For 14 crystals of space group P-4m2 we calculated the density, mean nearest-neighbour distance and band gap with MS2, using GPAW, and the results are collected in the table below. The mean atomic mass listed in the table is taken from the formula rather than from the calculations.

```
crystal,mean atomic mass (u),density (g/cm³),mean nearest-neighbour distance (Å),band gap (eV)
Al2AsP,40.0,3.1,2.40,1.62
AlSbP2,52.7,3.6,2.45,0.00
GaBP2,35.6,3.7,2.12,0.75
Si2GeC,35.2,3.9,2.08,0.00
CdSnS2,73.8,4.2,2.62,0.78
GaIn2BP4,54.3,4.4,2.31,0.88
CuAgCl2,60.6,4.4,2.40,0.39
TiGeO4,30.7,5.2,1.86,2.24
CuAgBr2,82.8,5.3,2.52,0.57
Ga2SbAs,84.0,5.4,2.53,0.23
SiSnC2,42.7,5.5,1.98,1.21
CuAgI2,106.3,5.8,2.66,1.29
GaBSb2,81.0,5.9,2.40,0.00
Ge3Pb,106.3,6.6,2.55,0.00
```

Of all the crystals listed, CuAgI2 has the largest mean nearest-neighbour distance (2.66 Å) and TiGeO4 the smallest (1.86 Å). The mean nearest-neighbour distance and the mean atomic mass broadly rise together: a larger mean nearest-neighbour distance usually comes with a higher mean atomic mass. Al2AsP and GaIn2BP4 run against this tendency. Although the mean nearest-neighbour distance of Al2AsP is larger, 2.40 Å as against 2.31 Å, its mean atomic mass (40.0 u) is lower than that of GaIn2BP4 (54.3 u). A further case is AlSbP2 compared with CuAgCl2: the mean nearest-neighbour distance of AlSbP2 is larger (2.45 Å against 2.40 Å), and still its mean atomic mass of 52.7 u is lower than the 60.6 u found for CuAgCl2. Going down the group in the series CuAgCl2 2.40 Å, CuAgBr2 2.52 Å, CuAgI2 2.66 Å, the mean nearest-neighbour distance rises at every step.